## Gap between filled and empty levels and change in volume per atom of selected point defects in crystals that contain titanium

Here are gap between filled and empty levels and change in volume per atom of 15 point defects in crystals that contain titanium. Every number comes from a PBE calculation in the unnamed plane-wave code.

```
crystal,crystal structure,defect,gap between filled and empty levels (eV),change in volume (%)
La2Ti2O7,Cmc2_1,"Y-doped, cell of 44 atoms",2.971,-1.21
Hf2TiSnO8,P2,"N-doped, cell of 48 atoms",0.877,0.46
Ba4Ti2PtO10,Cmce,"Nb-doped, cell of 34 atoms",0.501,2.01
HfTiPb2O6,I4mm,"In-doped, cell of 40 atoms",0.260,0.35
PbTiO3,Cmm2,"N-doped, −2.4% biaxial strain in the (110) plane, cell of 40 atoms",0.134,0.18
TiCoO3,R-3,"Nb-doped, cell of 40 atoms",0.072,1.19
NaTi2BiO6,C2/m,"N-doped, cell of 30 atoms",0.035,-0.86
TiMn2SnO6,R3,"Bi-doped, cell of 40 atoms",0.022,2.84
Ba2ZrTiO6,Amm2,"Ga-doped, cell of 40 atoms",0.000,-0.04
TiAlCu,P3m1,11.1% Zn,0.000,0.58
TiSe2O6,P2_1/c,"Ta-doped, cell of 36 atoms",0.000,1.66
ZrTi2Pb3O9,P4mm,"N-doped, cell of 30 atoms",0.000,-0.23
TiNiO3,R-3,"Ga-doped, cell of 40 atoms",0.000,0.25
TiSn3S8,R-3m,"Nb-doped, cell of 48 atoms",0.000,-0.13
Ti2AlPt2P,R3m,"Au-doped, cell of 24 atoms",0.000,1.24
```

Knowing the change in volume per atom of a crystal here tells you little about its gap between filled and empty levels.